Survey of change in volume per atom and maximum gap near the Fermi level across point defects in crystals that contain chlorine

The table below gives the change in volume per atom and maximum gap near the Fermi level of 15 point defects in crystals that contain chlorine, calculated with PBE in VASP.

| crystal | crystal structure | defect | change in volume (%) | max. gap near the Fermi level (eV) |
|---|---|---|---|---|
| SrClF | P4/nmm | Pb-doped, cell of 24 atoms | 0.38 | 5.33 |
| Li4Br3Cl | Pm-3m | O-doped, cell of 32 atoms | -4.27 | 5.11 |
| Li2BrCl | P4/mmm | Ca-doped, cell of 32 atoms | 8.02 | 5.01 |
| RbCl | R-3m | 6.25% Ba, +1% biaxial strain in the (111) plane | 2.28 | 4.54 |
| Rb3BrCl2 | P-6m2 | S-doped, cell of 24 atoms | -0.62 | 3.22 |
| Na4BrCl3 | Immm | 16.7% Se, −0.75% biaxial strain in the (100) plane | 1.77 | 3.20 |
| CaHCl | P6_3/mmc | Te-doped, cell of 24 atoms | 4.05 | 3.17 |
| Cs2TeCl6 | Fm-3m | Tl-doped, cell of 36 atoms | -1.57 | 2.73 |
| Na3Ag2Cl5 | R-3m | Li-doped, cell of 30 atoms | -1.56 | 2.66 |
| Cs2SnCl6 | Fm-3m | Rb-doped, cell of 36 atoms | -1.04 | 2.65 |
| TlCl | rock salt | I-doped, cell of 32 atoms | 2.08 | 2.43 |
| MgCl2 | P4_2/mnm | Te-doped, −1% biaxial strain in the (001) plane, cell of 24 atoms | 2.43 | 2.39 |
| NaAgBrCl | R3m | 14.3% Pb | 5.20 | 2.39 |
| PbICl | Pnma | Te-doped, cell of 24 atoms | 2.67 | 2.02 |
| LuBi2ClO4 | P4/mmm | Se-doped, cell of 32 atoms | -0.12 | 1.02 |

At 8.02 %, the change in volume per atom of Ca-doped Li2BrCl exceeds that of every other entry, and at -4.27 %, the change in volume per atom of O-doped Li4Br3Cl is below all the rest. Within this set, knowing the change in volume per atom of a crystal says little about its maximum gap near the Fermi level.